Calculations with PBEsol, carried out in VASP, yielded the density and longitudinal speed of sound of the 13 crystals that contain antimony shown in the table.

```
crystal              density (g/cm³)  longitudinal speed of sound (km/s)
Al4SbAsP2 (P-42m)               3.29                               6.141
Mg6Sb3As (Cm)                   3.95                               4.092
AlGa3SbP3 (P3m1)                4.22                               5.323
ZnAlSbTe (R3m)                  4.95                               4.176
AlIn2Sb2P (I-4m2)               4.97                               4.211
Be2SiSnSb3As (P1)               5.14                               4.625
Ta2NbSbO10 (Pm)                 5.29                               3.249
Ga3SbAs2 (P3m1)                 5.40                               4.507
In3SbAsP (Imm2)                 5.41                               4.000
Mg4AgAu3Sb4 (P-43m)             7.92                               3.706
LuScNi2Sb2 (R3m)                8.45                               4.910
RuSbAs (Pmn2_1)                 8.79                               5.603
Nb3Sb (Pm-3n)                   9.27                               5.775
```

The highest density in the table is found for Nb3Sb (9.27 g/cm³), the lowest for Al4SbAsP2 (3.29 g/cm³). The density and the longitudinal speed of sound vary largely independently of each other in the table. Averaged over the 4 crystals that contain aluminium, the density is 4.36 g/cm³, compared with 6.62 g/cm³ for the rest of the table.